The table lists the electron affinity, ionisation energy and minimum direct gap of 6 films with (010) faces, calculated with PBEsol+D3 in SIESTA. The structures were relaxed beforehand with r2SCAN.

| crystal | crystal structure | film | electron affinity (eV) | ionisation energy (eV) | minimum direct gap (eV) |
|---|---|---|---|---|---|
| GaIn4Sb3As2(010) | Cm | 6.7 Å | 4.37 | 4.7 | 0.61 |
| Mg3ZnCd2Te6(010) | Cm | 13.6 Å | 3.58 | 5.5 | 1.89 |
| LaAsTe(010) | Pnma | 8.3 Å | 3.39 | 4.1 | 0.69 |
| Zn5HgTe6(010) | Cm | 6.5 Å | 3.55 | 5.2 | 1.84 |
| La3SiI5(010) | P-1 | 8.7 Å | 3.47 | 4.0 | 0.56 |
| Al2PN(010) | Cm | 5.2 Å | 3.77 | 5.4 | 1.85 |

The minimum direct gap is largest for Mg3ZnCd2Te6(010) (1.89 eV) and smallest for La3SiI5(010) (0.56 eV). As a rule, a larger minimum direct gap goes with a higher ionisation energy in this table. One exception: LaAsTe(010) has a larger minimum direct gap than GaIn4Sb3As2(010) (0.69 eV against 0.61 eV), while its ionisation energy is lower (4.1 eV against 4.7 eV).